# Point defects in crystals that contain zirconium: maximum shift of a host atom and density of states near the Fermi level

The table below lists the maximum shift of a host atom and density of states near the Fermi level of 8 point defects in crystals that contain zirconium, calculated with PBEsol in VASP.

| crystal | crystal structure | defect | max. shift of a host atom (Å) | DOS within 0.4 eV of the Fermi level (states/eV per atom) |
|---|---|---|---|---|
| ZrHf3C2N2 | I4/mmm | Zr vacancy, cell of 31 atoms | 0.09 | 0.185 |
| ZrHfNb2O8 | I-42m | Hf interstitial, cell of 25 atoms | 2.44 | 0.244 |
| Zr3MoC4 | R-3m | O interstitial, cell of 33 atoms | 0.24 | 0.254 |
| ZrHfN2 | P4/nmm | Zr vacancy, cell of 31 atoms | 0.08 | 0.262 |
| ZrN | NiAs type | N vacancy, +0.8% biaxial strain in the (0001) plane, cell of 35 atoms | 0.09 | 0.285 |
| ZrTiN2 | R-3m | N vacancy (next to 3 Ti and 3 Zr), cell of 31 atoms | 0.10 | 0.369 |
| ZrPtSi2 | Pmc2_1 | Pt-on-Zr antisite, cell of 32 atoms | 0.94 | 0.424 |
| ZrMoN2 | P-6m2 | Mo vacancy, cell of 31 atoms | 0.40 | 0.425 |

Of the crystals in the table, the Mo vacancy in ZrMoN2 has the highest density of states near the Fermi level (0.425 states/eV per atom) and the Zr vacancy in ZrHf3C2N2 the lowest (0.185 states/eV per atom). For the crystals considered here, the density of states near the Fermi level and the maximum shift of a host atom vary largely independently of each other.